Point defects in crystals that contain palladium: density of states near the Fermi level and defect formation energy

This table holds density of states near the Fermi level and defect formation energy for 10 point defects in crystals that contain palladium, all calculated in the unnamed code at the r2SCAN level.

```json
[
  {"crystal": "PdPt5Si5Ge", "crystal structure": "P4mm", "defect": "Pt vacancy (site 5 of 5), cell of 47 atoms", "DOS within 0.4 eV of the Fermi level (states/eV per atom)": 0.196, "defect formation energy (eV)": 2.25},
  {"crystal": "Pd2PtIrSi4", "crystal structure": "Pm", "defect": "Ir vacancy, cell of 31 atoms", "DOS within 0.4 eV of the Fermi level (states/eV per atom)": 0.208, "defect formation energy (eV)": 2.59},
  {"crystal": "Ba2Hg3Pd7O14", "crystal structure": "C2/m", "defect": "Hg interstitial, cell of 27 atoms", "DOS within 0.4 eV of the Fermi level (states/eV per atom)": 0.269, "defect formation energy (eV)": 2.16},
  {"crystal": "Cd3Pd", "crystal structure": "Cu3Au type", "defect": "Cd interstitial, cell of 33 atoms", "DOS within 0.4 eV of the Fermi level (states/eV per atom)": 0.282, "defect formation energy (eV)": 2.83},
  {"crystal": "LaPd2Sb2", "crystal structure": "P4/nmm", "defect": "Sb vacancy (4-fold site), cell of 29 atoms", "DOS within 0.4 eV of the Fermi level (states/eV per atom)": 0.430, "defect formation energy (eV)": 1.10},
  {"crystal": "HfPdBi", "crystal structure": "I4mm", "defect": "Bi-on-Hf antisite, cell of 27 atoms", "DOS within 0.4 eV of the Fermi level (states/eV per atom)": 0.522, "defect formation energy (eV)": 1.13},
  {"crystal": "TiPdGe", "crystal structure": "P-62m", "defect": "C interstitial, cell of 28 atoms", "DOS within 0.4 eV of the Fermi level (states/eV per atom)": 0.534, "defect formation energy (eV)": 1.38},
  {"crystal": "NbCuPd6", "crystal structure": "P4/mmm", "defect": "Pd-on-Cu antisite, cell of 32 atoms", "DOS within 0.4 eV of the Fermi level (states/eV per atom)": 0.743, "defect formation energy (eV)": 0.19},
  {"crystal": "Pd4Mo", "crystal structure": "R-3m", "defect": "Mo vacancy, cell of 34 atoms", "DOS within 0.4 eV of the Fermi level (states/eV per atom)": 1.046, "defect formation energy (eV)": 0.95},
  {"crystal": "PdPt2", "crystal structure": "I4/mmm", "defect": "Pt vacancy, cell of 26 atoms", "DOS within 0.4 eV of the Fermi level (states/eV per atom)": 1.434, "defect formation energy (eV)": 0.93}
]
```

A higher defect formation energy generally goes with a lower density of states near the Fermi level, though not in every case. The tendency does not hold for the Cd interstitial in Cd3Pd and the Pt vacancy in PdPt5Si5Ge. Despite a higher defect formation energy (2.83 eV against 2.25 eV), the Cd interstitial in Cd3Pd has a higher density of states near the Fermi level, 0.282 states/eV per atom against 0.196 states/eV per atom. At the top of the defect formation energy range is the Cd interstitial in Cd3Pd with 2.83 eV. At the bottom is the Pd-on-Cu antisite in NbCuPd6 with 0.19 eV.

All defects are neutral. Their energies refer to atoms exchanged with the pure elements.